# Crystals of space group R-3m that contain oxygen, calculated c-axis lattice thermal conductivity at 300 K and effective electron mass

Listed are 8 crystals of space group R-3m that contain oxygen with their c-axis lattice thermal conductivity at 300 K and effective electron mass, as calculated with PBEsol in VASP.

```
crystal     c-axis lattice thermal conductivity at 300 K (W/(m K))  electron mass (mₑ)
KYO2                                                           4.2                0.68
RbScO2                                                         5.1                0.60
GaCuO2                                                        41.4                0.47
B6O                                                          194.1                0.33
Mg3ZnO4                                                        5.7                0.33
GaAgO2                                                        30.6                0.33
NaTlO2                                                         3.6                0.23
GaIn3Cd2O8                                                    11.9                0.16
```

Of the crystals listed, KYO2 has the largest effective electron mass (0.68 mₑ) and GaIn3Cd2O8 the smallest effective electron mass (0.16 mₑ). The c-axis lattice thermal conductivity at 300 K varies without clear regard to the effective electron mass.